We calculated the density of states near the Fermi level and Fermi velocity of 9 crystals that contain germanium with PBE, using PySCF, and the results are given below. Structural relaxation had been done separately, with PBEsol. The mean atomic mass was not a calculated result but followed from the formula.

| crystal | mean atomic mass (u) | DOS within 0.2 eV of the Fermi level (states/eV per atom) | mean Fermi velocity (×10⁵ m/s) |
|---|---|---|---|
| TaNbGe (P3m1) | 115 | 0.515 | 4.380 |
| InGe (I-4m2) | 94 | 0.486 | 10.612 |
| ZrGe (rock salt) | 82 | 0.245 | 4.723 |
| PdGe (I-4m2) | 90 | 0.510 | 6.571 |
| FeGe (zinc blende) | 64 | 1.598 | 2.540 |
| Y2SiGe (Amm2) | 70 | 0.485 | 4.600 |
| HgGeBi2 (P3m1) | 173 | 0.476 | 4.491 |
| La2SiGe (Amm2) | 95 | 0.822 | 3.238 |
| SiGe (I-4m2) | 50 | 0.357 | 13.282 |

Crystals with a higher density of states near the Fermi level mostly had a lower Fermi velocity. A counterexample was PdGe compared with HgGeBi2. Its density of states near the Fermi level of 0.510 states/eV per atom exceeded the 0.476 states/eV per atom of HgGeBi2, but its Fermi velocity of 6.571 ×10⁵ m/s was higher than the 4.491 ×10⁵ m/s of HgGeBi2. FeGe had the highest density of states near the Fermi level, 1.598 states/eV per atom, and ZrGe the lowest, 0.245 states/eV per atom.